**Calculation record: Young's modulus and effective electron mass of crystals that contain aluminium**

For 13 crystals that contain aluminium, the Young's modulus and effective electron mass were calculated with PBEsol, using VASP 6.6.1, and are listed below.

| crystal | Young's modulus (GPa) | electron mass (mₑ) |
|---|---|---|
| AlN (NiAs type) | 454.74 | 0.44 |
| AlAgTe2 (P-4m2) | 44.21 | 0.09 |
| GaAlAs2 (Cm) | 101.28 | 0.07 |
| ScAlGa2N4 (Pm) | 203.91 | 0.26 |
| GaAl3N4 (P-4m2) | 290.04 | 0.37 |
| Al6Sb2As3P (P31m) | 88.90 | 0.13 |
| Al3InAs4 (P-43m) | 90.71 | 0.14 |
| AlB2As3 (Imm2) | 186.65 | 0.33 |
| LaAlO3 (cubic perovskite) | 344.74 | 0.52 |
| InAlN2 (Cm) | 203.38 | 0.16 |
| Al5SbAs4 (I-4m2) | 93.03 | 0.35 |
| Al8As5P3 (Pm) | 106.01 | 0.31 |
| ScAlO3 (P3m1) | 134.20 | 0.45 |

Across the table, the Young's modulus mostly increases with the effective electron mass. The tendency does not hold for Al5SbAs4 compared with InAlN2. Although the effective electron mass of Al5SbAs4 is larger, at 0.35 mₑ against 0.16 mₑ, its Young's modulus of 93.03 GPa is lower than the 203.38 GPa of InAlN2. In the table, the effective electron mass of LaAlO3 (0.52 mₑ) is the largest, and that of GaAlAs2 (0.07 mₑ) the smallest.